Computed values of lattice parameter c and Fermi velocity for crystals of space group P4/nmm

For 8 crystals of space group P4/nmm, the lattice parameter c and Fermi velocity were calculated with PBE, using ABINIT. The results are given in the table below.

\begin{tabular}{lrr}
\hline
crystal & c (Å) & mean Fermi velocity (×10⁵ m/s) \\
\hline
TiAg & 6.4781 & 3.7 \\
TiCu & 5.9069 & 3.6 \\
TiNi & 5.6934 & 1.9 \\
CuW & 5.5684 & 3.9 \\
CuMo & 5.5649 & 4.0 \\
TiGe & 5.2785 & 4.3 \\
AlCu & 5.2227 & 9.4 \\
VN & 4.2320 & 4.5 \\
\hline
\end{tabular}

The Fermi velocity ranges from 1.9 ×10⁵ m/s for TiNi to 9.4 ×10⁵ m/s for AlCu. Crystals with a higher Fermi velocity tend to have a smaller lattice parameter c. An exception is found in TiAg and TiNi: although the Fermi velocity of TiAg is higher (3.7 ×10⁵ m/s against 1.9 ×10⁵ m/s), its lattice parameter c is larger than that of TiNi (6.4781 Å against 5.6934 Å). Averaged over the 4 crystals that contain titanium, the Fermi velocity is 3.4 ×10⁵ m/s. For the remaining crystals the mean is 5.5 ×10⁵ m/s.